## Calculated bulk modulus and volume per atom of crystals that contain aluminium

For 7 crystals that contain aluminium, the bulk modulus and volume per atom were calculated with PET-OMAD-S using UPET, and the results are collected in the table below. Whereas the other quantities were calculated, the mean atomic mass is fixed by the chemical formula.

```
crystal,structure,bulk modulus (GPa),mean atomic mass (u),volume per atom (Å³)
Sc7AlN8,Cmmm,200,28.36,10.809
LaY3Al8,P-4m2,72,51.79,20.243
TaAl7CuMo2,Cm,143,56.84,14.815
ZrAl2Ru,F-43m,147,61.56,15.811
AlCuAg,C2/m,117,66.13,14.337
AlGa2InAs4,Cm,61,72.62,24.075
AlGaSbAs,Pc,56,73.35,25.652
```

Of the crystals in the table, Sc7AlN8 has the highest bulk modulus (200 GPa) and AlGaSbAs the lowest (56 GPa). In most cases, a higher bulk modulus is accompanied by a smaller volume per atom. ZrAl2Ru departs from this tendency: its bulk modulus is higher than that of AlCuAg (147 GPa against 117 GPa), yet its volume per atom is larger (15.811 Å³ against 14.337 Å³).